Computed minimum optical phonon frequency and band gap across crystals of four elements

For each of 6 crystals of four elements, the table gives the minimum optical phonon frequency and band gap as calculated with PBE in CP2K.

<table>
<tr><th>crystal</th><th>structure</th><th>min. optical phonon at Γ (cm⁻¹)</th><th>band gap (eV)</th></tr>
<tr><td>LiZnPS4</td><td>I-4</td><td>76</td><td>2.616</td></tr>
<tr><td>K3Ta2NbO9</td><td>P4/mmm</td><td>-204</td><td>1.408</td></tr>
<tr><td>TaMnAlRh</td><td>F-43m</td><td>176</td><td>0.159</td></tr>
<tr><td>Al2InP2N</td><td>P3m1</td><td>62</td><td>0.000</td></tr>
<tr><td>AlGaInSb3</td><td>Imm2</td><td>-43</td><td>0.000</td></tr>
<tr><td>CrCu2SnS4</td><td>I-42m</td><td>56</td><td>0.000</td></tr>
</table>

Averaged over the 3 crystals that contain aluminium, the band gap is 0.053 eV. The remaining crystals average 1.341 eV. No clear link between the minimum optical phonon frequency and the band gap appears in these data. Phonon frequencies listed as negative are imaginary. Where they occur, the structure is not stable in this form.